**Volume per atom, longitudinal speed of sound and band gap of crystals that contain tantalum**

We calculated volume per atom, longitudinal speed of sound and band gap for 9 crystals that contain tantalum with r2SCAN+rVV10. The unnamed code was used for all runs. The results are listed below.

| crystal | volume per atom (Å³) | longitudinal speed of sound (km/s) | band gap (eV) |
|---|---|---|---|
| TaB2 (P6_3/mmc) | 9.7 | 7.4 | 0.000 |
| TaAlFe2 (Heusler) | 12.5 | 6.6 | 0.734 |
| Ba2TaAlO6 (Fm-3m) | 12.6 | 6.6 | 4.138 |
| ScTaO4 (Pnc2) | 11.6 | 6.5 | 4.138 |
| TaIr3 (Cu3Au type) | 14.7 | 5.6 | 0.000 |
| TaSe2 (Pa-3) | 21.3 | 4.4 | 0.000 |
| TaCu3S4 (P-43m) | 20.2 | 4.0 | 2.063 |
| TaCu3Se4 (P-43m) | 22.1 | 3.4 | 1.740 |
| TaCu3Te4 (P-43m) | 25.7 | 3.2 | 1.251 |

The highest longitudinal speed of sound is found for TaB2, with 7.4 km/s. The lowest is found for TaCu3Te4, with 3.2 km/s. The volume per atom and the longitudinal speed of sound tend to move in opposite directions in this table. Compare Ba2TaAlO6 with ScTaO4. The volume per atom is 12.6 Å³ for Ba2TaAlO6 and 11.6 Å³ for ScTaO4. The longitudinal speed of sound is 6.6 km/s for Ba2TaAlO6 and 6.5 km/s for ScTaO4, so Ba2TaAlO6 has the higher longitudinal speed of sound despite its larger volume per atom. Averaged over the 3 crystals that contain copper, the longitudinal speed of sound is 3.5 km/s. Over the remaining crystals it is 6.2 km/s. Down the group, with only one element changed, the longitudinal speed of sound falls steadily: TaCu3S4 4.0 km/s, TaCu3Se4 3.4 km/s, TaCu3Te4 3.2 km/s.